**Crystals that contain chlorine compared by minimum optical phonon frequency and maximum zone-centre phonon frequency without LO shift**

Computed with PET-OMAD-S (UPET): minimum optical phonon frequency and maximum zone-centre phonon frequency without LO shift for 9 crystals that contain chlorine. Only the mean atomic mass is not a calculated value. It follows from the formula.

```
crystal              structure  min. optical phonon at Γ (cm⁻¹)  max. phonon at Γ, no LO shift (cm⁻¹)  mean atomic mass (u)
CsSnI2Cl                  Pmmm                           -44.04                                 115.8                 108.2
Ca6As2Br3Cl3              Pmmm                            29.46                                 233.5                  52.6
Cs2InAgCl6               Fm-3m                            37.65                                 271.9                  70.1
Cd4CCl4                 I4/mmm                            44.43                                 457.4                  67.1
KMgCl3        cubic perovskite                            53.55                                 292.2                  34.0
Li4BrCl3                  Cmmm                            89.00                                 410.4                  26.8
CaClF             half-Heusler                           122.12                                 260.3                  31.5
Ni2NCl                   P-4m2                           131.92                                 717.6                  41.7
CaHCl                 P6_3/mmc                           145.00                                1125.5                  25.5
```

The maximum zone-centre phonon frequency without LO shift ranges from 115.8 cm⁻¹ for CsSnI2Cl to 1125.5 cm⁻¹ for CaHCl. Crystals with a higher maximum zone-centre phonon frequency without LO shift mostly have a higher minimum optical phonon frequency too. Cd4CCl4 and CaClF go against this: Cd4CCl4 has the higher maximum zone-centre phonon frequency without LO shift (457.4 cm⁻¹ vs 260.3 cm⁻¹), yet its minimum optical phonon frequency is lower (44.43 cm⁻¹ vs 122.12 cm⁻¹). Any negative phonon frequency in the table is really an imaginary frequency, so this form of the structure is not stable.